The Debye temperature, density, shear modulus and Poisson's ratio of 8 crystals of space group P4/mmm were obtained from PET-OMAD-S calculations performed with UPET and are collected in the table.

<table>
<tr><th>crystal</th><th>elastic Debye temperature (K)</th><th>density (g/cm³)</th><th>shear modulus (GPa)</th><th>Poisson's ratio</th></tr>
<tr><td>Ca2YPC</td><td>488.94</td><td>3.25</td><td>56.46</td><td>0.1520</td></tr>
<tr><td>AlNi</td><td>467.32</td><td>6.06</td><td>61.41</td><td>0.3256</td></tr>
<tr><td>Ti2CuRu</td><td>402.81</td><td>7.68</td><td>65.32</td><td>0.3208</td></tr>
<tr><td>TaNbNi2</td><td>329.42</td><td>11.72</td><td>65.47</td><td>0.3520</td></tr>
<tr><td>GePbSe2</td><td>213.48</td><td>7.17</td><td>25.51</td><td>0.2971</td></tr>
<tr><td>RbKCl2</td><td>196.60</td><td>2.47</td><td>8.91</td><td>0.2717</td></tr>
<tr><td>K2PtCl4</td><td>171.40</td><td>3.45</td><td>8.69</td><td>0.2368</td></tr>
<tr><td>K2IBr</td><td>143.32</td><td>3.01</td><td>6.47</td><td>0.2860</td></tr>
</table>

Where the shear modulus is higher, the density is mostly higher too. Ca2YPC goes against this: its shear modulus is higher than that of GePbSe2 (56.46 GPa against 25.51 GPa), yet its density is lower (3.25 g/cm³ against 7.17 g/cm³).